The following table covers 9 crystals of three elements and gives their Fermi velocity and density of states near the Fermi level as calculated with LDA in FLEUR. We relax all structures with PBE before these calculations. The mean atomic mass does not come from the calculations. It follows directly from the formula.

```
crystal              mean Fermi velocity (×10⁵ m/s)  mean atomic mass (u)  DOS within 0.2 eV of the Fermi level (states/eV per atom)
Zn2CuAu (Heusler)                            13.599                 97.82                                                       0.25
InCuO2 (P4mm)                                 4.891                 52.59                                                       0.37
WMoN2 (P-3m1)                                 7.308                 76.95                                                       0.45
InHF (half-Heusler)                           3.491                 44.94                                                       0.52
ZnCuO2 (P-6m2)                                2.929                 40.23                                                       0.52
TiAl2Cu (R3m)                                 3.134                 41.34                                                       0.61
Ti2PBr (P-6m2)                                2.209                 51.65                                                       0.63
CoPdPt (P3m1)                                 3.547                120.14                                                       1.17
CoNiPd (P3m1)                                 2.877                 74.68                                                       1.30
```

CoNiPd tops the table in density of states near the Fermi level with 1.30 states/eV per atom. Zn2CuAu sits at the bottom with 0.25 states/eV per atom. In general, where the density of states near the Fermi level is higher, the Fermi velocity is lower. CoPdPt and ZnCuO2 go the other way. CoPdPt has the higher density of states near the Fermi level, 1.17 states/eV per atom against 0.52 states/eV per atom, and still its Fermi velocity is higher, 3.547 ×10⁵ m/s against 2.929 ×10⁵ m/s. Crystals that contain copper, 4 in all, average 0.44 states/eV per atom in density of states near the Fermi level, against 0.81 states/eV per atom for the remainder.